This table lists 12 point defects in crystals that contain sulfur. For each one it gives the distance to the site's neighbours, change in volume per atom and maximum gap near the Fermi level. All values were calculated with PBE in VASP.

```
crystal    crystal structure                      defect  mean distance to neighbours (Å)  change in volume (%)  max. gap near the Fermi level (eV)
Zn4TeS3                P-43m   I-doped, cell of 32 atoms                             2.81                 1.173                               1.060
Cu2SnS3                   Cc                      25% Hg                             2.62                 9.207                               0.279
MgCdSeS                 P3m1  Ag-doped, cell of 36 atoms                             2.58                −0.399                               1.501
Cd4SeS3                 P3m1                    6.25% In                             2.58                 1.162                               0.471
Cu2ZnSnS4                I-4  In-doped, cell of 32 atoms                             2.49                −0.083                               0.274
HfSnS4                  Imma  Sb-doped, cell of 24 atoms                             2.49                12.864                               0.663
LaCuSO                P4/nmm                      25% As                             2.45                 2.347                               1.466
Cu3AsS4               Pmn2_1  Se-doped, cell of 32 atoms                             2.43                 1.158                               1.033
ZnCo2S4               spinel  Se-doped, cell of 28 atoms                             2.38                 1.100                               0.510
SiS2                   I-42d                    6.25% As                             2.38                 1.046                               1.781
La3AgSiS7               P6_3                     3.57% P                             2.18                 0.216                               1.685
Cu2S3O12                 R-3  Ni-doped, cell of 34 atoms                             1.94                −3.191                               0.289
```

- The distance to the site's neighbours doesn't tell you much about the maximum gap near the Fermi level here. They aren't related in any clear way.
- The maximum gap near the Fermi level runs from 0.274 eV for In-doped Cu2ZnSnS4 up to 1.781 eV for SiS2 with 6.25% As.
- Mean maximum gap near the Fermi level: 0.405 eV for the 3 crystals that contain tin, 1.088 eV for the others.